**Formation energy and mean nearest-neighbour distance of crystals of space group I4_1/a that contain oxygen**

Calculated with MACE-MPA-0 in MACE: formation energy and mean nearest-neighbour distance for 13 crystals of space group I4_1/a that contain oxygen. The mean atomic mass is fixed by the formula and is not a result of the runs.

\begin{tabular}{lrrr}
\hline
crystal & formation energy (eV/atom) & mean nearest-neighbour distance (Å) & mean atomic mass (u) \\
\hline
Li2Si2O5 & -2.68 & 1.68 & 16.67 \\
K2Si2O5 & -2.68 & 1.84 & 23.82 \\
BiAsO4 & -1.47 & 1.85 & 57.98 \\
MgCu2O4 & -1.25 & 1.90 & 30.77 \\
HfTiO4 & -3.44 & 1.91 & 48.39 \\
YNbO4 & -3.27 & 1.98 & 40.97 \\
KIO4 & -0.93 & 1.98 & 38.33 \\
TaO2 & -2.76 & 1.99 & 70.98 \\
NbBiO4 & -2.23 & 2.00 & 60.98 \\
ZnAu2O4 & -0.53 & 2.05 & 74.76 \\
CaAu2O4 & -1.19 & 2.10 & 71.14 \\
SrAu2O4 & -1.21 & 2.12 & 77.94 \\
BaAu2O4 & -1.20 & 2.14 & 85.04 \\
\hline
\end{tabular}

On the whole, mean nearest-neighbour distance follows mean atomic mass: the higher the mean atomic mass, the larger the mean nearest-neighbour distance, with exceptions. Compare BiAsO4 and KIO4. BiAsO4 has a higher mean atomic mass (57.98 u vs 38.33 u), but its mean nearest-neighbour distance is smaller: 1.85 Å vs 1.98 Å. Series with one element going down its group: CaAu2O4 2.10 Å, SrAu2O4 2.12 Å, BaAu2O4 2.14 Å. Mean nearest-neighbour distance rises at each step. BaAu2O4 has the largest mean nearest-neighbour distance at 2.14 Å. Li2Si2O5 has the smallest mean nearest-neighbour distance at 1.68 Å.